Calculated values of maximum shift of a host atom and outward shift of the neighbours for 7 point defects in crystals that contain tellurium are collected in the table. All calculations used LDA and were run in CP2K.

| crystal | crystal structure | defect | max. shift of a host atom (Å) | mean outward shift of neighbours (Å) |
|---|---|---|---|---|
| TiSnTe4 | P2/m | Ti vacancy, cell of 23 atoms | 0.578 | 0.06 |
| Mg4Te3Se | P3m1 | Mg vacancy (site 2 of 4), −1% biaxial strain in the (0001) plane, cell of 31 atoms | 0.393 | -0.32 |
| Zn2HgTe2Se | Cm | Se-on-Hg antisite, +4.5% biaxial strain in the (10-10) plane, cell of 24 atoms | 0.264 | 0.00 |
| Cd2TeSe | C222 | Te-on-Se antisite (site 2 of 2), cell of 24 atoms | 0.139 | 0.13 |
| CdPbTe2 | R-3m | Pb-on-Cd antisite, cell of 28 atoms | 0.120 | 0.11 |
| SnTe | R-3m | Te-on-Sn antisite, +0.75% biaxial strain in the (0001) plane, cell of 32 atoms | 0.075 | 0.07 |
| TiMoTe4 | P-6m2 | Mo-on-Ti antisite, +1.5% biaxial strain in the (0001) plane, cell of 24 atoms | 0.018 | -0.02 |

Across the table, the maximum shift of a host atom varies without evident dependence on the outward shift of the neighbours. The outward shift of the neighbours ranges from -0.32 Å for the Mg vacancy in Mg4Te3Se to 0.13 Å for the Te-on-Se antisite in Cd2TeSe.